# Densities of states near the Fermi level of crystals that contain rhodium

For 6 crystals that contain rhodium, the densities of states near the Fermi level were calculated with RPBE using GPAW, and the results are given below. These calculations started from structures that had already been relaxed with PBE. Mean atomic masses were taken from the formulas and did not come from the calculations.

```
crystal	DOS within 0.2 eV of the Fermi level (states/eV per atom)	mean atomic mass (u)
CuRh (CsCl type)	1.265	83.2
CoRh (WC type)	1.086	80.9
LiRh3 (Imm2)	0.905	78.9
Al4RhRu3 (Im-3m)	0.712	64.3
Al4Ni3Rh (Im-3m)	0.554	48.4
Al4Co3Rh (Im-3m)	0.397	48.5
```

CuRh had the highest density of states near the Fermi level in the table (1.265 states/eV per atom), and Al4Co3Rh had the lowest density of states near the Fermi level (0.397 states/eV per atom). As a tendency, the density of states near the Fermi level was higher for crystals with a higher mean atomic mass. Against this tendency, the density of states near the Fermi level of Al4Co3Rh (0.397 states/eV per atom) was lower than that of Al4Ni3Rh (0.554 states/eV per atom), even though its mean atomic mass was higher (48.5 u against 48.4 u). Of the entries, 3 contain aluminium. Their mean density of states near the Fermi level was 0.554 states/eV per atom, compared with 1.085 states/eV per atom for the others.